The table lists the band gap, ionisation energy and electron affinity of 7 films that contain calcium, as calculated with PBEsol in SIESTA. All calculations use crystal structures that had previously been relaxed with PBE.

```
crystal          crystal structure    film  band gap (eV)  ionisation energy (eV)  electron affinity (eV)
CaWO4(001)                  I4_1/a  11.5 Å           3.82                     7.4                     3.6
CaMgH4(001)                 P2_1/m  12.0 Å           2.61                     4.7                     2.1
CaF2(010)                     Pnma   7.3 Å           6.98                     7.8                     0.9
CaZn2Sb2(11-20)              P-3m1   4.5 Å           1.51                     4.6                     3.1
Ca4TeCI2(010)                 C2/m   4.2 Å           1.46                     3.0                     1.6
SrCaTi2O6(100)               I-42m   5.5 Å           3.16                     5.3                     2.2
SrCa2MgPb2(100)             Pmn2_1   5.1 Å           0.34                     1.7                     1.4
```

The largest band gap in the table belongs to CaF2(010), at 6.98 eV, and the smallest to SrCa2MgPb2(100), at 0.34 eV. If the crystals are arranged by their ionisation energy, they are at the same time arranged by their band gap, with no exception.